Calculations with LDA in CP2K give the gap between filled and empty levels and maximum atomic spin moment of the 8 point defects in crystals that contain bromine collected in the table. Before these calculations, the structures were relaxed with r2SCAN.

| crystal | crystal structure | defect | gap between filled and empty levels (eV) | max. spin moment of an atom (μB) |
|---|---|---|---|---|
| KBr | CsCl type | Te-doped, cell of 32 atoms | 0.0 | 0.808 |
| Cs2ZrI3Br3 | R3m | Zr vacancy, cell of 35 atoms | 0.2 | 0.965 |
| NiBr2 | – | Te-doped, sheet, cell of 36 atoms | 0.0 | 1.305 |
| K2BrClO6 | R3m | Se-doped, cell of 40 atoms | 0.2 | 0.264 |
| Cs3BrCl2 | P-3m1 | O-doped, cell of 24 atoms | 0.2 | 1.009 |
| LaBr3 | P6_3/m | S-doped, cell of 24 atoms | 0.4 | 0.778 |
| CsAg2Br3 | Cmcm | S-doped, cell of 24 atoms | 0.1 | 0.386 |
| ZnH8Br2N4 | C2/m | N-on-Br antisite, cell of 30 atoms | 0.8 | 1.945 |

Ordering the crystals by maximum atomic spin moment does not bring any evident order to their gap between filled and empty levels.